The table collects PBEsol results from the unnamed code for the density, band gap and mean nearest-neighbour distance of 15 crystals of space group I-42d. Unlike the other columns, the mean atomic mass comes directly from the formula rather than from the calculations.

| crystal | density (g/cm³) | band gap (eV) | mean atomic mass (u) | mean nearest-neighbour distance (Å) |
|---|---|---|---|---|
| BeCN2 | 3.35 | 3.677 | 12.26 | 1.537 |
| SiO2 | 2.19 | 5.814 | 20.03 | 1.619 |
| NaPN2 | 3.15 | 4.631 | 20.49 | 1.833 |
| ZnCN2 | 3.36 | 3.476 | 26.35 | 1.414 |
| BeGeN2 | 4.96 | 3.121 | 27.41 | 1.791 |
| CaSiP2 | 2.58 | 1.105 | 32.53 | 2.391 |
| GeO2 | 3.60 | 3.753 | 34.88 | 1.755 |
| NaGaS2 | 2.89 | 2.595 | 39.21 | 2.400 |
| CaSiAs2 | 3.88 | 0.676 | 54.50 | 2.487 |
| BeGeAs2 | 4.91 | 0.538 | 57.87 | 2.289 |
| CuInS2 | 4.85 | 0.000 | 60.62 | 2.333 |
| CuBiS2 | 5.94 | 0.000 | 84.16 | 2.391 |
| NaGaTe2 | 4.37 | 1.438 | 86.98 | 2.735 |
| ZnSiBi2 | 7.04 | 0.000 | 127.86 | 2.694 |
| HgCdTe2 | 6.87 | 0.000 | 142.05 | 2.813 |

The mean nearest-neighbour distance ranges from 1.414 Å for ZnCN2 to 2.813 Å for HgCdTe2. A higher mean atomic mass largely goes together with a larger mean nearest-neighbour distance, though not for every pair of crystals. The tendency does not hold for CuInS2 and NaGaS2. With a mean atomic mass of 60.62 u, CuInS2 exceeds NaGaS2 (39.21 u) in this respect, but its mean nearest-neighbour distance of 2.333 Å is smaller than that of NaGaS2, which is 2.400 Å.